The following band gap and bulk modulus values were obtained from SIESTA calculations with AM05. The set comprised 12 crystals of space group P-43m.

```
crystal    band gap (eV)  bulk modulus (GPa)
InB3P4             0.000              122.38
GaIn3P4            0.874               67.50
Hg3PbS4            0.866               61.26
GaIn3As4           0.000               58.20
Hg4SeS3            0.000               54.74
In4Sb3P            0.000               44.82
Cu3AgBr4           0.841               42.39
NbCu3S4            1.717               41.88
NbCu3Se4           1.412               34.99
CuAg3Br4           0.905               34.35
NbCu3Te4           0.939               31.22
Na2Cd3Te4          1.037               30.08
```

Replacing one element by the next one down its group lowered the band gap each time (NbCu3S4 1.717 eV, NbCu3Se4 1.412 eV, NbCu3Te4 0.939 eV). Crystals with a higher bulk modulus generally had a smaller band gap. The trend did not hold for GaIn3P4 compared with In4Sb3P. Although GaIn3P4 had the higher bulk modulus (67.50 GPa versus 44.82 GPa), its band gap (0.874 eV) was larger than that of In4Sb3P (0.000 eV). The tendency also failed for NbCu3S4 compared with NbCu3Te4. The bulk modulus was higher for NbCu3S4, at 41.88 GPa against 31.22 GPa for NbCu3Te4, and yet the band gap of NbCu3S4, at 1.717 eV, was larger than the 0.939 eV of NbCu3Te4.